## Calculated effective electron masses of crystals that contain lanthanum

For 9 crystals that contain lanthanum, the effective electron masses were computed with revTPSS using VASP 6.6.1, and the results are collected in the following table. Prior to these calculations, the structures had been relaxed using PBE. Unlike the other columns, the mean atomic mass is obtained directly from the composition.

```
crystal	structure	electron mass (mₑ)	mean atomic mass (u)
KLaZr2O6	I-42m	2.9	46
LaLuY2O6	P3m1	1.5	59
La2LuYO6	P3m1	1.5	64
RbLaMgMoO6	F-43m	1.0	44
KLaTi2O6	Amm2	1.0	37
LaLuO3	cubic perovskite	0.7	72
LaCrO3	cubic perovskite	0.6	48
La6LuYO12	R-3	0.5	64
LaAlO3	cubic perovskite	0.5	43
```

No clear relation between effective electron mass and mean atomic mass is apparent in this table.